### Point defects in crystals that contain platinum, calculated distance to the site's neighbours and change in volume per atom

We calculated the distance to the site's neighbours and change in volume per atom of 13 point defects in crystals that contain platinum with PET-OMat-S, using UPET 0.3.1. The results are collected in the table.

| crystal | crystal structure | defect | mean distance to neighbours (Å) | change in volume (%) |
|---|---|---|---|---|
| In2Pt | antifluorite | Sb-doped, cell of 24 atoms | 2.77 | 0.32 |
| K2PtBr4 | P4/mmm | 6.25% Se, +2.4% biaxial strain in the (001) plane | 2.37 | -0.35 |
| Pt | fcc | 3.7% Ni | 2.76 | -0.92 |
| Pt2SiGe | Pm | 25% Al | 2.70 | 0.40 |
| Pt4SiGe3 | Pm | 6.25% Ag | 2.78 | 0.92 |
| PdPtSi2 | P2_1/m | 25% Al, −2% biaxial strain in the (100) plane | 2.62 | 0.55 |
| PdPtS2 | Pmmm | 8.33% P | 2.30 | 0.08 |
| CoPtO2 | R-3m | Au-doped, cell of 28 atoms | 2.11 | 4.93 |
| InPt5As | P4/mmm | Sn-doped, cell of 28 atoms | 2.87 | 0.11 |
| Cu3Pt | Cu3Au type | 25% Pb | 2.73 | 4.67 |
| PtIrSi2 | P2_1/m | 12.5% Ga | 2.58 | 0.94 |
| Ag3Pt | Cu3Au type | Ir-doped, cell of 32 atoms | 2.88 | -0.16 |
| Fe2CoPt | Pmm2 | Ag-doped, cell of 24 atoms | 2.77 | 0.59 |

The largest change in volume per atom in the table was found for Au-doped CoPtO2, at 4.93 %. The smallest change in volume per atom was that of Pt with 3.7% Ni, at -0.92 %. We found no clear connection between the distance to the site's neighbours and the change in volume per atom of these crystals. The distance to the site's neighbours hardly separated Pt2SiGe with 25% Al (2.70 Å) from Cu3Pt with 25% Pb (2.73 Å). The change in volume per atom did: 0.40 % for Pt2SiGe with 25% Al, 4.67 % for Cu3Pt with 25% Pb.